For 15 crystals of two elements, the volume per atom and Fermi velocity were computed with WC. The program used was SIESTA. The table summarises the results. Unlike the other columns, the mean atomic mass does not come from the calculations but from the formula of each crystal.

| crystal | volume per atom (Å³) | mean atomic mass (u) | mean Fermi velocity (×10⁵ m/s) |
|---|---|---|---|
| SnPb (Pmma) | 38.6 | 162.95 | 6.4 |
| In3Sn (C2/m) | 26.4 | 115.79 | 10.4 |
| SnAs (rock salt) | 24.0 | 96.82 | 15.0 |
| RhBi (NiAs type) | 21.3 | 155.94 | 6.1 |
| LaPd3 (Cu3Au type) | 18.1 | 114.54 | 7.5 |
| Ag3Au (Cu3Au type) | 16.8 | 130.15 | 11.1 |
| AuPt (CsCl type) | 16.2 | 196.03 | 4.3 |
| NbRu (CsCl type) | 15.6 | 96.99 | 3.4 |
| VAl3 (I4/mmm) | 14.5 | 32.97 | 2.2 |
| TiPd3 (Cu3Au type) | 14.5 | 91.78 | 2.5 |
| FePd (P4/mmm) | 13.3 | 81.13 | 4.9 |
| CoRu3 (Imm2) | 12.7 | 90.54 | 3.8 |
| NiCu2 (Immm) | 10.9 | 61.93 | 4.7 |
| NiCu (P4/nmm) | 10.8 | 61.12 | 2.3 |
| SiC (rock salt) | 8.4 | 20.05 | 5.2 |

In most cases, a crystal whose volume per atom is larger also has a mean atomic mass that is higher. Not every crystal fits this picture. For In3Sn the volume per atom is 26.4 Å³, which is larger than the 16.2 Å³ of AuPt, but for AuPt the mean atomic mass is 196.03 u, and that of In3Sn, 115.79 u, is lower.